**Extinction coefficient at 193 nm, refractive index at 193 nm and lattice parameter c of crystals of space group P-4m2**

Calculations with PBEsol in VASP were carried out for 8 crystals of space group P-4m2, and the resulting extinction coefficient at 193 nm, refractive index at 193 nm and lattice parameter c are tabulated below.

| crystal | extinction coefficient at 193 nm | refractive index at 193 nm | c (Å) |
|---|---|---|---|
| CdPbP2 | 2.3 | 1.11 | 5.9451 |
| CdSnP2 | 2.5 | 1.18 | 5.9524 |
| CdSiP2 | 2.6 | 1.18 | 5.8859 |
| CdGeP2 | 2.5 | 1.27 | 5.8888 |
| TlCuS2 | 1.6 | 1.76 | 5.5552 |
| ScCuS2 | 1.5 | 1.77 | 5.2584 |
| InCuSe2 | 1.9 | 1.95 | 5.7371 |
| YCuS2 | 1.7 | 2.01 | 5.2300 |

CdSiP2 has the highest extinction coefficient at 193 nm of the table, 2.6, and ScCuS2 the lowest, 1.5. A tendency is seen for the lattice parameter c to be larger in crystals whose extinction coefficient at 193 nm is higher. An exception is CdSiP2: its extinction coefficient at 193 nm is higher than that of CdPbP2 (2.6 against 2.3), yet its lattice parameter c is smaller (5.8859 Å against 5.9451 Å).